This table covers 13 crystals that contain carbon. For each crystal it gives the transverse speed of sound, Poisson's ratio, longitudinal speed of sound and minimum optical phonon frequency. The values come from calculations with PET-OMAD-S+D3(BJ), run in UPET.

```
crystal  structure  transverse speed of sound (km/s)  Poisson's ratio  longitudinal speed of sound (km/s)  min. optical phonon at Γ (cm⁻¹)
SnC7         P-43m                               6.1           0.2174                               10.13                           312.28
Si5GeC4        I-4                               5.3           0.2621                                9.30                           208.12
Si5SnC6       P31m                               6.2           0.1924                                9.97                           189.86
ZrSi5C6       P31m                               5.6           0.2527                                9.78                           181.58
Si5PbC6       P31m                               5.4           0.2001                                8.81                           157.45
Si4GeC5        R3m                               6.6           0.1849                               10.63                           128.87
TiSi3C4       P3m1                               5.6           0.2687                               10.02                           121.03
Si7SnC8         Pm                               6.2           0.2040                               10.22                           118.08
ZrSi7C8         Pm                               5.7           0.2512                                9.96                           109.00
TiSiC2      P6_3mc                               4.5           0.3224                                8.89                           100.65
Si4SnC5        R3m                               5.8           0.2071                                9.51                            97.38
HfSi7C8         Pm                               5.3           0.2461                                9.06                            92.21
Si7SnC8        R3m                               6.2           0.2036                               10.16                            72.92
```

Where the Poisson's ratio is higher, the transverse speed of sound is usually lower. SnC7 and Si5PbC6 go against this tendency. The Poisson's ratio of SnC7 is higher, at 0.2174 against 0.2001. Yet its transverse speed of sound is higher, at 6.1 km/s against 5.4 km/s.